## Crystals of space group P2_1 that contain germanium: maximum atomic spin moment and formation energy

The table below gives the maximum atomic spin moment and formation energy of 7 crystals of space group P2_1 that contain germanium, which I calculated with PBE in GPAW. The mean atomic mass is not a calculated result but follows directly from the formula.

```
crystal	mean atomic mass (u)	max. spin moment of an atom (μB)	formation energy (eV/atom)
Mn2SiGe	53	1.137	-0.26
Fe2SiGe	53	1.095	-0.26
MnFeGe2	64	1.964	-0.10
MnMoGe2	74	2.511	-0.11
FeMoGe2	74	1.852	-0.07
MnPtSiGe	88	1.497	-0.26
FePtGe2	99	1.699	-0.14
```

On the whole, the maximum atomic spin moment rises with the formation energy, though not for every pair. FeMoGe2 and MnMoGe2 go against this: FeMoGe2 has the higher formation energy of the two (−0.07 eV/atom against −0.11 eV/atom), yet its maximum atomic spin moment is smaller (1.852 μB against 2.511 μB). I find a mean maximum atomic spin moment of 1.243 μB for the 3 crystals that contain silicon and of 2.006 μB for the remainder.